# Table of lattice parameter a, maximum atomic spin moment and c-axis Drude plasma energy for crystals of space group P4mm

I computed the lattice parameter a, maximum atomic spin moment and c-axis Drude plasma energy of 13 crystals of space group P4mm at the PBE level with VASP, and the table below summarizes the values.

```
crystal    a (Å)  max. spin moment of an atom (μB)  c-axis Drude plasma energy (eV)
FeCoSiGe  2.7746                             0.503                            3.804
TiCoNiCu  3.0141                             0.539                            2.753
TiCoCuPt  3.1141                             0.563                            2.523
Ni2PdPt   2.7139                             0.774                            5.158
AlCoCuPt  2.9029                             1.017                            4.059
Co2NiAg   2.6405                             1.705                            5.292
CoNi2Pt   2.6351                             1.820                            5.170
MnFe2Ni   2.4692                             2.217                            4.215
Fe2CoNi   2.4631                             2.504                            5.528
FeCo2Ni   2.5039                             2.630                            5.583
FeCo2Pd   2.6356                             2.804                            5.268
FeNi2Pt   2.6491                             2.806                            4.757
FePdRh2   2.7136                             2.878                            3.918
```

Looking at the c-axis Drude plasma energies and lattice parameters a together, a higher c-axis Drude plasma energy is mostly accompanied by a smaller lattice parameter a. For Co2NiAg and MnFe2Ni, the trend is reversed: Co2NiAg has the higher c-axis Drude plasma energy of the two (5.292 eV and 4.215 eV), but the lattice parameter a of Co2NiAg (2.6405 Å) is larger than that of MnFe2Ni (2.4692 Å).